# Calculated basal-plane Drude plasma energy, shear modulus, bulk modulus and density of states near the Fermi level: crystals that contain niobium

Calculations with r2SCAN in the unnamed code gave basal-plane Drude plasma energy, shear modulus, bulk modulus and density of states near the Fermi level for 7 crystals that contain niobium. The table collects the results.

| crystal | basal-plane Drude plasma energy (eV) | shear modulus (GPa) | bulk modulus (GPa) | DOS within 0.2 eV of the Fermi level (states/eV per atom) |
|---|---|---|---|---|
| NbAs (NiAs type) | 2.543 | 61.62 | 156 | 0.5 |
| TaNbMo (P3m1) | 7.240 | 59.01 | 209 | 0.9 |
| NbW4 (R-3m) | 6.973 | 135.98 | 289 | 0.4 |
| TiNbMoC2 (R3m) | 4.189 | 139.87 | 240 | 0.3 |
| Nb2VCN2 (P-6m2) | 4.448 | 191.18 | 310 | 0.4 |
| NbAlC2 (P3m1) | 2.009 | 59.11 | 142 | 0.1 |
| TaNbSi (P3m1) | 4.985 | 40.53 | 165 | 0.4 |

- The bulk modulus ranges from 142 GPa for NbAlC2 to 310 GPa for Nb2VCN2.
- Where the bulk modulus is higher, the shear modulus is usually higher too.
- One exception is TaNbMo. Its bulk modulus of 209 GPa exceeds the 156 GPa of NbAs. Its shear modulus, 59.01 GPa, is nevertheless lower than the 61.62 GPa of NbAs.